# Table of maximum gap near the Fermi level and maximum atomic spin moment for point defects in crystals that contain zinc

Calculated values of maximum gap near the Fermi level and maximum atomic spin moment for 8 point defects in crystals that contain zinc follow. Method: PBEsol, program: SIESTA. The calculations used structures previously relaxed with r2SCAN.

```
crystal    crystal structure                                      defect  max. gap near the Fermi level (eV)  max. spin moment of an atom (μB)
ZnAl2Se4                 I-4                Zn vacancy, cell of 34 atoms                               2.172                               0.3
MgZnO2                    Cm  Zn vacancy (site 1 of 4), cell of 31 atoms                               1.913                               0.5
MgZn2O3                   R3  Mg vacancy (site 2 of 2), cell of 23 atoms                               1.615                               0.4
ZnS                 wurtzite                  Pt-doped, cell of 36 atoms                               1.267                               1.0
ZnSnP2                 I-42d                  Mg-doped, cell of 40 atoms                               0.950                               0.0
ZnSe                wurtzite                  Pd-doped, cell of 36 atoms                               0.798                               0.8
ZnO                 wurtzite                  Pt-doped, cell of 36 atoms                               0.256                               1.2
Cu2ZnSnS4                I-4                   W-doped, cell of 32 atoms                               0.211                               1.3
```

Where the maximum gap near the Fermi level is larger, the maximum atomic spin moment is usually smaller. Compare the Zn vacancy in MgZnO2 with Mg-doped ZnSnP2: maximum gap near the Fermi level 1.913 eV and 0.950 eV, maximum atomic spin moment 0.5 μB and 0.0 μB. Here the larger maximum gap near the Fermi level comes with the larger maximum atomic spin moment.